Calculated Young's modulus and formation energy of crystals of three elements

The following table covers 13 crystals of three elements. The Young's modulus and formation energy given there were calculated in the unnamed plane-wave code with r2SCAN.

| crystal | structure | Young's modulus (GPa) | formation energy (eV/atom) |
|---|---|---|---|
| Ga2InN3 | P-3m1 | 318 | −0.033 |
| GeSn2Te4 | C2/m | 43 | −0.131 |
| GaIn5N6 | Pmm2 | 161 | −0.153 |
| TiAl10W | P312 | 191 | −0.195 |
| VWC | Pmn2_1 | 416 | −0.387 |
| Ga3InN4 | P3m1 | 233 | −0.451 |
| SnSeS | Imma | 65 | −0.464 |
| Co3IrSi4 | R3 | 285 | −0.497 |
| MgSiN2 | P3m1 | 230 | −0.995 |
| Mg2SnSe3 | Immm | 86 | −1.046 |
| Ta2VN3 | P-6 | 451 | −1.244 |
| CaGeO3 | cubic perovskite | 335 | −2.423 |
| ZrSO | P2_13 | 154 | −2.816 |

In this table, the Young's modulus and the formation energy do not appear to be related in any clear way. Taking separately the 3 crystals that contain indium, I find a mean formation energy of −0.212 eV/atom, compared with −1.020 eV/atom for the other crystals.